For 16 crystals of four elements I calculated the volume per atom and density with MACE-MPA-0, running the calculations in MACE. The table lists the results. Note on the mean atomic mass: it is derived from the formula, not from the calculations.

```json
[
  {"crystal": "Al5Ga2BN8 (P3m1)", "volume per atom (Å³)": 10.37, "density (g/cm³)": 3.97, "mean atomic mass (u)": 24.83},
  {"crystal": "NaLiNb2O6 (R32)", "volume per atom (Å³)": 11.79, "density (g/cm³)": 4.39, "mean atomic mass (u)": 31.17},
  {"crystal": "Si2GeSnO8 (P3m1)", "volume per atom (Å³)": 20.98, "density (g/cm³)": 2.48, "mean atomic mass (u)": 31.29},
  {"crystal": "Ca2NbRuO6 (I4/m)", "volume per atom (Å³)": 12.31, "density (g/cm³)": 4.99, "mean atomic mass (u)": 37.01},
  {"crystal": "Ti2Ge3SnO9 (P4/mmm)", "volume per atom (Å³)": 12.28, "density (g/cm³)": 5.20, "mean atomic mass (u)": 38.42},
  {"crystal": "Ti3CrMo2N6 (P-6)", "volume per atom (Å³)": 10.23, "density (g/cm³)": 6.38, "mean atomic mass (u)": 39.29},
  {"crystal": "Cr2MoCN2 (Amm2)", "volume per atom (Å³)": 8.79, "density (g/cm³)": 7.55, "mean atomic mass (u)": 39.99},
  {"crystal": "CdCu3Sn2O8 (Imm2)", "volume per atom (Å³)": 12.74, "density (g/cm³)": 6.23, "mean atomic mass (u)": 47.75},
  {"crystal": "Hf2Ti2VN5 (Imm2)", "volume per atom (Å³)": 10.40, "density (g/cm³)": 9.16, "mean atomic mass (u)": 57.37},
  {"crystal": "Mn2FeNi4Pd (P-4m2)", "volume per atom (Å³)": 12.28, "density (g/cm³)": 8.57, "mean atomic mass (u)": 63.36},
  {"crystal": "Sc3ZrGaIn (P3m1)", "volume per atom (Å³)": 21.75, "density (g/cm³)": 5.22, "mean atomic mass (u)": 68.44},
  {"crystal": "Si8GeSnPb2 (Cm)", "volume per atom (Å³)": 24.67, "density (g/cm³)": 4.66, "mean atomic mass (u)": 69.20},
  {"crystal": "Al2Ga3Sb3As2 (Cm)", "volume per atom (Å³)": 27.09, "density (g/cm³)": 4.77, "mean atomic mass (u)": 77.83},
  {"crystal": "NiPt2RuSi4 (Pm)", "volume per atom (Å³)": 14.24, "density (g/cm³)": 9.65, "mean atomic mass (u)": 82.78},
  {"crystal": "AlGaIn2Sb4 (Pm)", "volume per atom (Å³)": 32.92, "density (g/cm³)": 5.13, "mean atomic mass (u)": 101.67},
  {"crystal": "Cd5HgTe3S3 (P3m1)", "volume per atom (Å³)": 31.64, "density (g/cm³)": 5.43, "mean atomic mass (u)": 103.47}
]
```

The volume per atom ranges from 8.79 Å³ for Cr2MoCN2 up to 32.92 Å³ for AlGaIn2Sb4. On the whole, a higher mean atomic mass goes with a larger volume per atom in this table.

Against this tendency, the volume per atom of Hf2Ti2VN5 (10.40 Å³) is smaller than that of Si2GeSnO8 (20.98 Å³), although Hf2Ti2VN5 has a higher mean atomic mass (57.37 u against 31.29 u). Cr2MoCN2 is a further exception when compared with NaLiNb2O6. Its mean atomic mass of 39.99 u is higher than the 31.17 u of NaLiNb2O6, and still its volume per atom of 8.79 Å³ is smaller than the 11.79 Å³ of NaLiNb2O6. The 4 crystals that contain nitrogen have a mean volume per atom of 9.95 Å³, the others one of 19.56 Å³.